# Volume per atom and formation energy of crystals that contain zinc

The table below collects the volume per atom and formation energy for 14 crystals that contain zinc, computed with SevenNet-0 in SevenNet. The mean atomic mass column isn't a calculated result, since it simply follows from the formula.

<table>
<tr><th>crystal</th><th>volume per atom (Å³)</th><th>mean atomic mass (u)</th><th>formation energy (eV/atom)</th></tr>
<tr><td>Zn3HgTe4 (R3m)</td><td>31.2</td><td>113.4</td><td>-0.41</td></tr>
<tr><td>Gd3ZnC (Pm-3m)</td><td>24.0</td><td>109.8</td><td>-0.33</td></tr>
<tr><td>ZnPt3S4O2 (Amm2)</td><td>16.0</td><td>81.1</td><td>-0.34</td></tr>
<tr><td>ZnSbAsO (P4/nmm)</td><td>18.0</td><td>69.5</td><td>-0.46</td></tr>
<tr><td>MgZnGeSe4 (C2/m)</td><td>24.9</td><td>68.3</td><td>-0.49</td></tr>
<tr><td>ZnIn2S4 (spinel)</td><td>22.2</td><td>60.5</td><td>-0.60</td></tr>
<tr><td>Zn2CdS3 (Cmc2_1)</td><td>22.0</td><td>56.6</td><td>-0.75</td></tr>
<tr><td>Sr2ZnPdO4 (P4/mmm)</td><td>17.9</td><td>51.4</td><td>-1.66</td></tr>
<tr><td>MgZnCd3O5 (Cm)</td><td>15.0</td><td>50.7</td><td>-1.43</td></tr>
<tr><td>CaZn2Si2 (Imm2)</td><td>18.5</td><td>45.4</td><td>-0.23</td></tr>
<tr><td>ZnCdCu2F8 (Cmme)</td><td>12.0</td><td>38.1</td><td>-1.82</td></tr>
<tr><td>MgTi2ZnO6 (R3)</td><td>10.6</td><td>28.1</td><td>-2.71</td></tr>
<tr><td>Mg2ZnO3 (P-3m1)</td><td>9.8</td><td>27.0</td><td>-2.27</td></tr>
<tr><td>CaZnSi2O6 (C2/c)</td><td>11.6</td><td>25.8</td><td>-2.65</td></tr>
</table>

If we look down the formation energy column, CaZn2Si2 has the highest formation energy, -0.23 eV/atom, while MgTi2ZnO6 has the lowest formation energy, -2.71 eV/atom. Broadly, crystals with a higher mean atomic mass also have a higher formation energy, though not every pair follows this. Not every pair fits. With 68.3 u, MgZnGeSe4 has a higher mean atomic mass than CaZn2Si2 (45.4 u), and still its formation energy of -0.49 eV/atom is lower than that of CaZn2Si2, -0.23 eV/atom. Averaging the formation energy over the 7 crystals that contain oxygen gives -1.65 eV/atom. Over the others it gives -0.66 eV/atom.